## Densities across crystals of three elements

Below are densities of 14 crystals of three elements. The values come from MACE-MPA-0 calculations run in MACE. The mass column is derived from the formula alone.

```
crystal	structure	density (g/cm³)	mean atomic mass (u)
Al4SbN3	Cm	3.7	34
GaAlSb2	Ima2	4.7	85
Ta3VO10	Pm	6.5	54
NaScSe2	R-3m	4.0	56
Si4Ge3C	P-43m	3.9	43
In3SbP2	P3m1	4.9	88
Sc2PbS4	Pnma	4.6	61
Zn3WN4	Pmn2_1	7.2	55
In2SbAs	R3m	5.4	107
SmZnSi	P4/nmm	6.8	81
HfV2H4	I4_1/a	8.2	41
ZrGe3O8	C2/m	5.7	36
In2AsN	P-4m2	6.1	80
Fe6PtGe	P4/mmm	9.9	75
```

Density is highest for Fe6PtGe, at 9.9 g/cm³, and lowest for Al4SbN3, at 3.7 g/cm³. Density and mean atomic mass show no clear relation in this table. Averaged over the 4 crystals that contain antimony, density is 4.7 g/cm³. Over the remaining crystals it is 6.3 g/cm³.